A table of calculated mean nearest-neighbour distance, density of states near the Fermi level and density for crystals of two elements

We calculated the mean nearest-neighbour distance, density of states near the Fermi level and density of 11 crystals of two elements with PBE, using CP2K, and collected the results in the table below. The column for mean atomic mass followed from the composition alone and did not depend on the calculations. Calculations with PBE generally overestimate volumes slightly, which leads to slightly low densities.

| crystal | structure | mean nearest-neighbour distance (Å) | DOS within 0.2 eV of the Fermi level (states/eV per atom) | density (g/cm³) | mean atomic mass (u) |
|---|---|---|---|---|---|
| Al4Co3 | Cm | 2.407 | 0.7 | 5.168 | 40.68 |
| Nb2F | Fmmm | 2.111 | 0.6 | 6.949 | 68.27 |
| NbIr | Pmma | 2.773 | 1.0 | 14.627 | 142.56 |
| VB2 | P6/mmm | 1.917 | 0.4 | 5.136 | 24.19 |
| Al4Te3 | R-3m | 2.903 | 0.4 | 4.678 | 70.10 |
| Sr2N | R-3m | 2.631 | 0.3 | 3.436 | 63.08 |
| Si7C3 | Imm2 | 2.010 | 0.1 | 2.812 | 23.26 |
| NbRh | Pmma | 2.763 | 1.1 | 10.087 | 97.91 |
| Si3C2 | R3m | 1.962 | 0.2 | 3.058 | 21.66 |
| InHg | R-3m | 3.126 | 0.4 | 9.490 | 157.70 |
| LuPt3 | Cu3Au type | 2.887 | 0.7 | 18.551 | 190.05 |

The calculations placed NbRh at the top of the range in density of states near the Fermi level, with 1.1 states/eV per atom, and Si7C3 at the bottom, with 0.1 states/eV per atom. The density of states near the Fermi level tended to rise with the density. One deviation concerned InHg and Al4Co3. Although InHg had the higher density, with 9.490 g/cm³ against 5.168 g/cm³, its density of states near the Fermi level (0.4 states/eV per atom) was lower than that of Al4Co3 (0.7 states/eV per atom). The 3 crystals that contain niobium had a mean density of states near the Fermi level of 0.9 states/eV per atom, compared with 0.4 states/eV per atom for the others.